Table of mean nearest-neighbour distance and work function, films that contain palladium

For 7 films that contain palladium, mean nearest-neighbour distance and work function were calculated with r2SCAN+rVV10, using the unnamed plane-wave code. The results are tabulated below.

<table>
<tr><th>crystal</th><th>crystal structure</th><th>film</th><th>mean nearest-neighbour distance (Å)</th><th>work function (eV)</th></tr>
<tr><td>GaNiPdAs(010)</td><td>Pmn2_1</td><td>11.3 Å</td><td>2.3954</td><td>4.9</td></tr>
<tr><td>NiPdSiGe(001)</td><td>P2_1/m</td><td>18.0 Å</td><td>2.3438</td><td>4.7</td></tr>
<tr><td>Cu4Pd(010)</td><td>I4/m</td><td>7.3 Å</td><td>2.5055</td><td>4.7</td></tr>
<tr><td>PdRu3(111)</td><td>Cu3Au type</td><td>13.1 Å</td><td>2.6205</td><td>5.1</td></tr>
<tr><td>AuPdSn8(010)</td><td>C222</td><td>17.3 Å</td><td>2.7786</td><td>4.1</td></tr>
<tr><td>NiPdSi2(100)</td><td>Pmn2_1</td><td>8.5 Å</td><td>2.2920</td><td>4.9</td></tr>
<tr><td>Ni2PdIrSi4(010)</td><td>–</td><td>12 Å, Pd at the surface</td><td>2.3239</td><td>4.3</td></tr>
</table>

The largest work function in the table belongs to PdRu3(111) (5.1 eV), the smallest to AuPdSn8(010) (4.1 eV). No clear link between mean nearest-neighbour distance and work function appears in these data.